## Calculated densities of states near the Fermi level of crystals that contain barium

The following table reports calculated densities of states near the Fermi level for 9 crystals that contain barium, obtained with PBEsol in Elk. The crystal structures used in these calculations had been relaxed beforehand with r2SCAN. The mean atomic mass is determined by the composition and is therefore not an outcome of the calculations.

| crystal | structure | DOS within 0.2 eV of the Fermi level (states/eV per atom) | mean atomic mass (u) |
|---|---|---|---|
| BaRh2 | cubic Laves | 1.34 | 114.4 |
| BaAlSi | P-6m2 | 0.56 | 64.1 |
| Ba3N | P6_3/mcm | 0.78 | 106.5 |
| BaAl4 | I4/mmm | 0.27 | 49.1 |
| BaBe2Sb2 | I4/mmm | 0.09 | 79.8 |
| BaTiS3 | cubic perovskite | 0.27 | 56.3 |
| BaAl2C2 | P-3m1 | 0.31 | 43.1 |
| BaZn | CsCl type | 0.75 | 101.4 |
| Ba3P | P6_3/mcm | 1.15 | 110.7 |

Of all entries, the density of states near the Fermi level is highest for BaRh2, at 1.34 states/eV per atom, and lowest for BaBe2Sb2, at 0.09 states/eV per atom. For the majority of entries, a crystal whose mean atomic mass is higher than that of another also has a higher density of states near the Fermi level. This trend is not without exceptions. BaBe2Sb2 has a higher mean atomic mass than BaAl2C2 (79.8 u against 43.1 u), yet its density of states near the Fermi level is lower (0.09 states/eV per atom against 0.31 states/eV per atom).